Crystals that contain oxygen and their Young's modulus and bulk modulus

Below you'll find the Young's modulus and bulk modulus of 17 crystals that contain oxygen. Everything was calculated in UPET at the PET-OMAD-S level. The mean atomic mass is fixed by the formula alone and isn't an output of the calculations.

| crystal | structure | Young's modulus (GPa) | bulk modulus (GPa) | mean atomic mass (u) |
|---|---|---|---|---|
| TiSiO4 | F-43m | 67.8 | 112.3 | 23.3 |
| Ba2ZrTiO6 | Amm2 | 206.2 | 132.2 | 51.0 |
| TaSbO5 | Cmmm | 145.9 | 131.4 | 54.7 |
| WMoO4 | Pc | 299.6 | 273.6 | 57.3 |
| TaInO4 | P2/c | 181.8 | 175.4 | 60.0 |
| TiRuW2O8 | Pm | 265.1 | 233.0 | 53.7 |
| W2MoO9 | P-3m1 | 307.0 | 226.8 | 50.6 |
| WMo2O9 | Cmmm | 261.4 | 169.2 | 43.3 |
| TiAg2WO6 | R3 | 87.4 | 145.3 | 54.3 |
| ZrGeO4 | I4_1/a | 236.2 | 217.7 | 38.0 |
| Al3Ga3WO12 | R3 | 255.6 | 213.4 | 35.0 |
| Ba3Mo2O7 | I4/mmm | 166.6 | 139.2 | 59.7 |
| W2TeO9 | Cmmm | 255.0 | 158.1 | 53.3 |
| Cu2SiO3 | Cmc2_1 | 51.7 | 61.0 | 33.9 |
| WSi2GeO8 | Pm | 395.0 | 261.4 | 36.7 |
| K2TaAsO6 | Fm-3m | 323.9 | 185.5 | 43.0 |
| Ca2Nb2O7 | C2/m | 81.4 | 90.8 | 34.4 |

The range of Young's modulus runs from 51.7 GPa for Cu2SiO3 up to 395.0 GPa for WSi2GeO8. There's a general trend here: the higher the bulk modulus, the higher the Young's modulus, more or less. It doesn't hold for TiRuW2O8 compared with K2TaAsO6. Its bulk modulus is higher (233.0 GPa against 185.5 GPa), yet its Young's modulus, at 265.1 GPa, is lower than that of K2TaAsO6, at 323.9 GPa. Take the 8 crystals that contain tungsten: mean Young's modulus 265.8 GPa. The others: mean Young's modulus 162.4 GPa.